Below are calculated values of the effective electron mass, effective hole mass and minimum direct gap for 15 crystals of three elements. The method throughout was PBE, run in GPAW 26.7.0. The mean atomic mass given in the table is simply taken from the formula of each crystal.

```
crystal       structure  electron mass (mₑ)  hole mass (mₑ)  mean atomic mass (u)  minimum direct gap (eV)
Ga3As2P          P6_3mc                0.04           0.097                    65                      0.5
Al4GaSb5             Cm                0.06           0.133                    79                      0.9
Ga2HgTe4            I-4                0.08           0.169                   121                      0.7
Al4SbAs3             Cm                0.11           0.215                    57                      1.0
NaMnBi           P4/nmm                1.22           0.265                    96                      0.5
Cs4Sb3As3            Cm                0.67           0.512                   112                      0.4
Na3AuCl4         I4/mmm                0.46           0.601                    51                      2.0
VCoSi      half-Heusler                0.37           0.719                    46                      1.1
Na3SI             Pm-3m                0.28           0.989                    46                      2.5
Si3SnO8            Cmmm                0.34           1.415                    28                      3.1
LuSbO4         P2_12_12                0.34           1.652                    60                      1.5
RbBiO2             R-3m                0.34           1.901                    82                      1.6
Ca3Br4F2         I4/mmm                0.60           2.029                    53                      4.1
Si3CO8               C2                0.53           2.232                    19                      5.8
ZnTl2Br4           P2_1                0.91           2.418                   113                      3.5
```

Effective hole mass runs from 0.097 mₑ for Ga3As2P up to 2.418 mₑ for ZnTl2Br4. On the whole, crystals with a larger effective hole mass also have a larger minimum direct gap. The tendency is not without exceptions.

Cs4Sb3As3 goes against this: its effective hole mass is larger than that of Al4GaSb5 (0.512 mₑ against 0.133 mₑ), yet its minimum direct gap is smaller (0.4 eV against 0.9 eV). Likewise for LuSbO4 and Na3AuCl4, where LuSbO4 has the larger effective hole mass of the two at 1.652 mₑ (against 0.601 mₑ for Na3AuCl4) but a minimum direct gap of 1.5 eV, which is smaller than the 2.0 eV found for Na3AuCl4. Splitting the table, the 3 crystals that contain gallium average 0.133 mₑ in effective hole mass, and the rest average 1.246 mₑ.